Volume per atom and density of crystals that contain indium

The table below lists the volume per atom and density of 14 crystals that contain indium, all calculated with PBEsol in ABINIT 10.8.3.

```json
[
  {"crystal": "Li2InRhO4", "structure": "P-3m1", "volume per atom (Å³)": 12.48, "density (g/cm³)": 4.916},
  {"crystal": "GaInN2", "structure": "P-4m2", "volume per atom (Å³)": 13.34, "density (g/cm³)": 6.613},
  {"crystal": "YInO3", "structure": "R3c", "volume per atom (Å³)": 13.50, "density (g/cm³)": 6.191},
  {"crystal": "Sc3InN", "structure": "Pm-3m", "volume per atom (Å³)": 17.23, "density (g/cm³)": 5.083},
  {"crystal": "InSi", "structure": "rock salt", "volume per atom (Å³)": 21.40, "density (g/cm³)": 5.543},
  {"crystal": "CuInS2", "structure": "P6_3/mmc", "volume per atom (Å³)": 22.48, "density (g/cm³)": 4.477},
  {"crystal": "GaInAsP", "structure": "Pmm2", "volume per atom (Å³)": 23.96, "density (g/cm³)": 5.032},
  {"crystal": "Sc2GaInSe6", "structure": "P-6m2", "volume per atom (Å³)": 25.18, "density (g/cm³)": 4.934},
  {"crystal": "AlIn3As2P2", "structure": "Cm", "volume per atom (Å³)": 25.35, "density (g/cm³)": 4.775},
  {"crystal": "AlIn3SbP3", "structure": "Cm", "volume per atom (Å³)": 26.18, "density (g/cm³)": 4.646},
  {"crystal": "GaIn4Sb2P3", "structure": "Imm2", "volume per atom (Å³)": 27.70, "density (g/cm³)": 5.188},
  {"crystal": "AlGaInSb3", "structure": "P3m1", "volume per atom (Å³)": 30.77, "density (g/cm³)": 5.188},
  {"crystal": "GaInSb2", "structure": "R3m", "volume per atom (Å³)": 31.58, "density (g/cm³)": 5.626},
  {"crystal": "GaIn2Sb3", "structure": "I-4m2", "volume per atom (Å³)": 32.54, "density (g/cm³)": 5.652}
]
```

- Knowing the volume per atom of a crystal in this table tells you little about its density.
- A useful rule: divide the mean atomic mass by the volume per atom to get the density. With u and Å³ as units, multiply by 1.6605 to obtain g/cm³.
- The mean density is 4.870 g/cm³ among the 3 crystals that contain aluminium and 5.387 g/cm³ among the rest.